Computed mean nearest-neighbour distance and surface energy across films that contain niobium

Here we collect 20 films that contain niobium and their mean nearest-neighbour distance and surface energy. Every value was calculated with PET-OMat-S, using UPET.

```
crystal,crystal structure,film,mean nearest-neighbour distance (Å),surface energy (J/m²)
Nb2CN(100),Imm2,6.0 Å,2.11,2.6
HfNbCN(11-20),R3m,4.8 Å,2.14,2.8
TiTa3NbC5(010),Imm2,4.4 Å,2.15,1.5
TaNbN2(11-20),P-6m2,8.8 Å,2.15,2.7
Ta2Nb3CN4(110),I4/mmm,4.4 Å,2.16,1.1
Ta2NbC3(001),Immm,19.0 Å,2.21,2.9
ZrNbSiB(11-20),R3m,3.4 Å,2.25,2.1
NbNiSi(110),half-Heusler,9.9 Å,2.40,1.8
NbS(11-20),WC type,9.8 Å,2.51,1.0
NbAlNi2(110),Heusler,6.3 Å,2.52,1.9
Nb2AsP(010),Imm2,8.4 Å,2.53,2.4
TaNbMo3(11-20),R3m,4.5 Å,2.56,2.5
NbMoAs2(100),Imm2,8.3 Å,2.58,1.7
Nb2Al3Cu(10-10),P6_3/mmc,13.3 Å,2.61,1.9
NbGe2(11-20),P6_222,10.7 Å,2.66,1.5
Nb2W3Mo2(100),C2/m,9.9 Å,2.70,2.9
NbW2Mo2(010),Fmm2,6.7 Å,2.71,2.9
MgNbPt2(110),P4/mmm,10.1 Å,2.76,1.8
Nb4Sn3(101),I4/mmm,7.0 Å,2.78,1.5
NbAl(11-20),WC type,7.3 Å,2.78,1.7
```

Crystals that contain molybdenum (4 of them) have a mean surface energy of 2.5 J/m², compared with 1.9 J/m² for the others. There is no clear pattern linking the mean nearest-neighbour distance to the surface energy in this table.